**Calculated density of states near the Fermi level and change in volume per atom of point defects in crystals that contain rhodium**

The table lists the density of states near the Fermi level and change in volume per atom of 10 point defects in crystals that contain rhodium, calculated with r2SCAN in GPAW 26.7.0.

| crystal | crystal structure | defect | DOS within 0.4 eV of the Fermi level (states/eV per atom) | change in volume (%) |
|---|---|---|---|---|
| YRh2 | cubic Laves | 25% La | 0.7 | 1.81 |
| Rh | fcc | 12.5% Fe | 1.1 | −0.66 |
| RhTe2 | Pa-3 | I-doped, cell of 24 atoms | 0.6 | 1.02 |
| Pt3Rh | Cu3Au type | 16.7% Pd | 1.6 | −0.43 |
| Li2GaRh | F-43m | Au-doped, cell of 32 atoms | 0.3 | 1.82 |
| BaRh2As2 | I4/mmm | Cs-doped, cell of 25 atoms | 0.7 | 1.79 |
| RhRu | P-3m1 | 25% Pt | 1.2 | 1.46 |
| LaRh3B | Pm-3m | 25% Al | 0.6 | 5.45 |
| RhRu7 | P-6m2 | 14.3% Mn | 0.9 | −2.44 |
| Li8AlGa3Rh4 | P-43m | Cd-doped, cell of 32 atoms | 0.3 | 1.98 |

- Crystals with a larger change in volume per atom tend to have a lower density of states near the Fermi level.
- The trend does not hold for YRh2 with 25% La and I-doped RhTe2. Although the change in volume per atom of YRh2 with 25% La is larger (1.81 % versus 1.02 %), its density of states near the Fermi level, 0.7 states/eV per atom, is higher than that of I-doped RhTe2, 0.6 states/eV per atom.
- Likewise, Pt3Rh with 16.7% Pd combines a larger change in volume per atom than RhRu7 with 14.3% Mn (−0.43 % vs. −2.44 %) with a higher density of states near the Fermi level (1.6 states/eV per atom vs. 0.9 states/eV per atom).